### Crystals that contain oxygen: calculated effective hole mass and minimum direct gap

The table below gives effective hole mass and minimum direct gap for 13 crystals that contain oxygen. All values were obtained from rSCAN calculations carried out in VASP 6.6.1. Relaxation of the crystal structures had been carried out earlier, with r2SCAN.

| crystal | structure | hole mass (mₑ) | minimum direct gap (eV) |
|---|---|---|---|
| YZrNO2 | Pmma | 0.5 | 1.48 |
| LuZrNO2 | Pmma | 0.5 | 1.66 |
| ZrTi2Pb3O9 | P4/mmm | 0.5 | 1.96 |
| HfTiPb2O6 | P4/mmm | 0.5 | 1.99 |
| SiGeSn2O8 | Pmmm | 1.6 | 2.03 |
| LaTaPb2O6 | Fm-3m | 0.6 | 2.06 |
| SrTiAl2O6 | R32 | 1.3 | 2.14 |
| YBiO3 | P-3m1 | 1.0 | 2.73 |
| BaHfAl2O6 | P4/mmm | 2.0 | 2.98 |
| Ta2Nb4O15 | Cm | 2.1 | 3.15 |
| MgTiO3 | C2/m | 2.3 | 3.20 |
| Lu2MgO4 | I4/mmm | 1.4 | 4.06 |
| Li6AsPO8 | P23 | 2.0 | 5.35 |

Of all entries, Li6AsPO8 shows the largest minimum direct gap and YZrNO2 the smallest, at 5.35 eV and 1.48 eV respectively. As a rule, though not without exceptions, the crystals with the larger effective hole masses also show the larger minimum direct gaps. An example that departs from the trend is SiGeSn2O8. Its effective hole mass of 1.6 mₑ lies above the 1.0 mₑ of YBiO3, yet its minimum direct gap is smaller: 2.03 eV against 2.73 eV.